## Table of calculated longitudinal speed of sound and lattice parameter c: crystals of space group Pmmm that contain silicon

Calculations with PBE in the unnamed plane-wave code were carried out for 10 crystals of space group Pmmm that contain silicon. The resulting longitudinal speed of sound and lattice parameter c are summarized in the table.

| crystal | longitudinal speed of sound (km/s) | c (Å) |
|---|---|---|
| HfPdWSi | 4.7 | 4.3808 |
| HfWSiC | 4.8 | 5.0043 |
| HfVSi2 | 5.3 | 4.4403 |
| TiTaSi2 | 5.7 | 4.5237 |
| ZrTiSi2 | 5.8 | 4.4430 |
| ZrVSi2 | 6.2 | 4.4387 |
| TiNbSi2 | 6.6 | 4.5174 |
| NbVSi2 | 6.8 | 4.4740 |
| TiVSi2 | 6.9 | 4.2492 |
| ZrHfSiGeO8 | 7.4 | 6.7001 |

No clear relation between longitudinal speed of sound and lattice parameter c is apparent in this table. The 4 crystals that contain hafnium have a mean longitudinal speed of sound of 5.5 km/s, compared with 6.3 km/s for the remaining crystals.